The maximum atomic spin moment and density of states near the Fermi level of films that contain gallium

Here we collect calculated values of the maximum atomic spin moment and density of states near the Fermi level for 10 films that contain gallium. Every value comes from r2SCAN calculations run in VASP. We take the structures as relaxed with PBEsol, a separate method from the one behind the tabulated values.

```
crystal	crystal structure	film	max. spin moment of an atom (μB)	DOS within 0.2 eV of the Fermi level (states/eV per atom)
ZrGaCo2(110)	Heusler	4.2 Å	0.84	0.7
Ti2GaIn4(100)	–	10 Å, Ga at the surface	1.13	0.6
V4GaS8(001)	F-43m	14.4 Å	1.45	0.1
GaCo3(0001)	P6_3/mmc	6.1 Å	1.84	0.7
GaFe3(0001)	P6_3/mmc	8.2 Å	2.75	0.7
Mn2Ga5(100)	P4/mbm	4.3 Å	3.16	0.6
Mn3Ga(10-10)	–	9 Å, Ga at the surface	3.43	0.8
MgMn2GaGe2(100)	–	8 Å, Ga at the surface	3.56	0.6
MnGaCo2(110)	Heusler	8.0 Å	3.57	0.7
MnGaNi2(100)	I4/mmm	3.7 Å	4.12	0.6
```

The largest maximum atomic spin moment in the table belongs to MnGaNi2(100), at 4.12 μB, and the smallest to ZrGaCo2(110), at 0.84 μB. Across the table, the maximum atomic spin moment does not follow the density of states near the Fermi level in any clear way. Of the crystals in the table, 5 contain manganese. Their maximum atomic spin moment averages 3.57 μB, against 1.60 μB for the others.